Crystals of four elements: Young's modulus, bulk modulus and volume per atom

For 15 crystals of four elements, the table gives Young's modulus, bulk modulus and volume per atom. The values come from PET-OMat-S calculations that I run in UPET. The mean atomic mass is taken from the formula, not from the calculations.

\begin{tabular}{lrrrr}
\hline
crystal & Young's modulus (GPa) & bulk modulus (GPa) & mean atomic mass (u) & volume per atom (Å³) \\
\hline
HfTa4NbC6 (Cmmm) & 447.5 & 293.05 & 89 & 11.4 \\
Mn5Fe5Si2B4 (Cm) & 305.3 & 196.10 & 41 & 9.9 \\
TiTa3Si6Ge2 (C2) & 273.3 & 163.88 & 75 & 15.0 \\
HfSi4GeC6 (P3m1) & 204.3 & 180.24 & 36 & 11.7 \\
MnFe3CoNi3 (P-4m2) & 195.4 & 97.91 & 57 & 11.2 \\
Al2Ga2PN3 (Cm) & 190.0 & 130.86 & 33 & 13.3 \\
HfSi3Ge2C2 (Pm) & 162.3 & 116.79 & 54 & 15.2 \\
Al2Ga2AsP3 (Pmm2) & 113.9 & 74.37 & 45 & 21.5 \\
AlB3Bi2As2 (Cm) & 113.8 & 76.46 & 78 & 19.7 \\
In2Ni4CuAg (Pm) & 113.4 & 131.07 & 79 & 14.1 \\
Sc2Au2GeSn (P-4m2) & 98.4 & 86.28 & 113 & 21.9 \\
AlInSbAs (P3m1) & 66.0 & 48.53 & 85 & 29.7 \\
GaCdAsSe (R3m) & 63.3 & 49.44 & 84 & 26.6 \\
Mg5Hg3Se4S4 (R3m) & 42.5 & 47.39 & 73 & 26.4 \\
ZnSn5Se5S (Pm) & 23.6 & 18.53 & 90 & 29.5 \\
\hline
\end{tabular}

The bulk modulus and the Young's modulus mostly go together. A higher bulk modulus usually comes with a higher Young's modulus. Compare In2Ni4CuAg with MnFe3CoNi3. The bulk modulus is 131.07 GPa for In2Ni4CuAg and 97.91 GPa for MnFe3CoNi3. The Young's modulus is 113.4 GPa and 195.4 GPa. So In2Ni4CuAg has the higher bulk modulus and yet the lower Young's modulus. The crystals that contain selenium (3 of them) have a mean Young's modulus of 43.1 GPa, the others one of 190.3 GPa. The Young's modulus is highest for HfTa4NbC6, at 447.5 GPa, and lowest for ZnSn5Se5S, at 23.6 GPa.